## Results for crystals that contain gold: product of resistivity and mean free path and basal-plane Drude plasma energy

Calculations with r2SCAN, run in the unnamed code, provide the product of resistivity and mean free path and basal-plane Drude plasma energy of the 7 crystals that contain gold below.

| crystal | structure | resistivity × mean free path (×10⁻¹⁶ Ω m²) | basal-plane Drude plasma energy (eV) |
|---|---|---|---|
| InCuAu2 | P4/mmm | 9.04 | 8.4 |
| Au5Pd | R32 | 9.64 | 8.0 |
| In4CuAu | P4/mmm | 11.18 | 7.5 |
| In2Au | P4/mmm | 12.38 | 7.1 |
| Au3Pt | I4/mmm | 11.06 | 6.7 |
| VAu | P4/nmm | 12.49 | 4.9 |
| Ni3AuSn2 | P6/mmm | 15.05 | 3.6 |

Of all entries, Ni3AuSn2 has the largest product of resistivity and mean free path (15.05 ×10⁻¹⁶ Ω m²) and InCuAu2 the smallest product of resistivity and mean free path (9.04 ×10⁻¹⁶ Ω m²). A larger product of resistivity and mean free path generally goes along with a lower basal-plane Drude plasma energy in this table, although the trend is not strict.

Compared with Au3Pt, In4CuAu has a larger product of resistivity and mean free path (11.18 ×10⁻¹⁶ Ω m² against 11.06 ×10⁻¹⁶ Ω m²) and still a basal-plane Drude plasma energy that is higher (7.5 eV against 6.7 eV). With products of resistivity and mean free path of 12.38 ×10⁻¹⁶ Ω m² and 12.49 ×10⁻¹⁶ Ω m², In2Au and VAu are close in product of resistivity and mean free path. Their basal-plane Drude plasma energies, 7.1 eV and 4.9 eV, are not.